**Values of formation energy, band gap and lattice parameter a calculated for crystals of space group Pmm2 that contain phosphorus**

Listed below are the formation energy, band gap and lattice parameter a of 6 crystals of space group Pmm2 that contain phosphorus, as calculated with PBE using the unnamed plane-wave code. Unlike the other columns, the mean atomic mass is not obtained from the calculations but from the formula of each crystal.

```
crystal	formation energy (eV/atom)	band gap (eV)	a (Å)	mean atomic mass (u)
Fe3Co3P4	-0.4485	0.000	3.1505	46.82
SrHgPCl	-0.9873	0.469	4.4915	88.66
Fe2Co3NiP4	-0.4851	0.000	3.1361	47.11
AlInSbP	-0.2385	0.000	4.2469	73.63
SrHgPBr	-0.8986	0.885	4.5402	99.77
SrHgPI	-0.7632	0.977	4.5969	111.52
```

Along the series SrHgPCl 0.469 eV, SrHgPBr 0.885 eV, SrHgPI 0.977 eV, in which one element is replaced by the one below it in the same group, the band gap increases at each step. The band gaps and lattice parameters a in the table are broadly correlated: crystals with a larger band gap mostly show a larger lattice parameter a. The mean band gap amounts to 0.777 eV for the 3 crystals that contain mercury and to 0.000 eV for all other crystals in the table.